The volume per atom, density, formation energy and net spin moment per atom of crystals that contain manganese

Using PBE in VASP, we calculated the volume per atom, density, formation energy and net spin moment per atom of 8 crystals that contain manganese, and the results are collected in the table below.

```
crystal,structure,volume per atom (Å³),density (g/cm³),formation energy (eV/atom),net moment per atom (μB)
MgMnF4,Cmmm,12.4,3.45,-2.947,0.833
CaMnO2,R-3m,12.5,4.20,-2.100,1.250
Mn5HgTe6,P3m1,33.1,5.19,-0.079,2.081
Mn2HgSe2S,Imm2,26.1,5.30,-0.330,1.665
Mn3FeTe4,C2/m,22.4,6.76,-0.065,0.144
Mn3CoN,R3m,10.9,7.25,0.216,0.963
MnFe2Ni,P2/m,10.9,8.60,0.103,1.133
MnCo4Ni3,P-4m2,11.1,8.72,0.003,1.422
```

No crystal in the table has a density above that of MnCo4Ni3, which comes to 8.72 g/cm³, and none falls below that of MgMnF4, at 3.45 g/cm³. The density and the formation energy move together for most of these crystals, a higher density generally coming with a higher formation energy. One pair that breaks the pattern is MnCo4Ni3 and Mn3CoN. Although MnCo4Ni3 has a higher density (8.72 g/cm³, compared with 7.25 g/cm³ for Mn3CoN), its formation energy is lower (0.003 eV/atom, compared with 0.216 eV/atom).